### Calculated minimum direct gap and electron affinity of films with (110) faces

The table holds calculated minimum direct gap and electron affinity of 10 films with (110) faces. Method: LDA. Program: GPAW 26.7.0. The structures used here come from a relaxation with HSE06. That step came first.

\begin{tabular}{lrrrr}
\hline
crystal & crystal structure & film & minimum direct gap (eV) & electron affinity (eV) \\
\hline
Cs4TlCl5(110) & I4 & 22.7 Å & 3.937 & 1.319 \\
Sr2SnO4(110) & Cmce & 13.0 Å & 2.445 & 3.200 \\
Cu2SiS3(110) & Cmc2\_1 & 16.3 Å & 1.587 & 4.011 \\
SiN2(110) & Pa-3 & 6.3 Å & 0.811 & 5.245 \\
AlWO4(110) & C2/m & 14.5 Å & 0.722 & 4.974 \\
CdSn4Se5(110) & I4/m & 13.2 Å & 0.688 & 4.112 \\
Ga2GeTe(110) & I-42d & 12.6 Å & 0.568 & 4.282 \\
Pb3TeSe2(110) & P2/m & 11.4 Å & 0.480 & 4.235 \\
In2GeTe(110) & I-42d & 6.8 Å & 0.458 & 4.387 \\
Ba3ZnN2O(110) & P4/mmm & 14.4 Å & 0.233 & 2.471 \\
\hline
\end{tabular}

SiN2(110) has the largest electron affinity in the table, 5.245 eV. The smallest electron affinity belongs to Cs4TlCl5(110), with 1.319 eV. Here the minimum direct gap says little about the electron affinity. No clear trend is seen.